**A table of mean nearest-neighbour distance and work function for films with (100) faces**

Here we summarize PBEsol calculations in VASP 6.6.1 of the mean nearest-neighbour distance and work function for 7 films with (100) faces.

```
crystal,crystal structure,film,mean nearest-neighbour distance (Å),work function (eV)
NbSiAs(100),P4/nmm,10.4 Å,2.564,4.507
HfCoNiSi2(100),P4/nmm,3.7 Å,2.271,4.692
NiGe(100),Pnma,10.7 Å,2.343,4.718
CoCuAg2(100),Ama2,8.6 Å,2.505,4.726
FeCo2WP2(100),Pmn2_1,3.6 Å,2.274,4.845
Pt2SiGe(100),Pmn2_1,7.3 Å,2.403,4.875
CoNiPdSi6(100),Imm2,7.7 Å,2.329,4.907
```

Across the table, the mean nearest-neighbour distance does not follow the work function in any obvious way. The mean nearest-neighbour distance spans from 2.271 Å for HfCoNiSi2(100) to 2.564 Å for NbSiAs(100).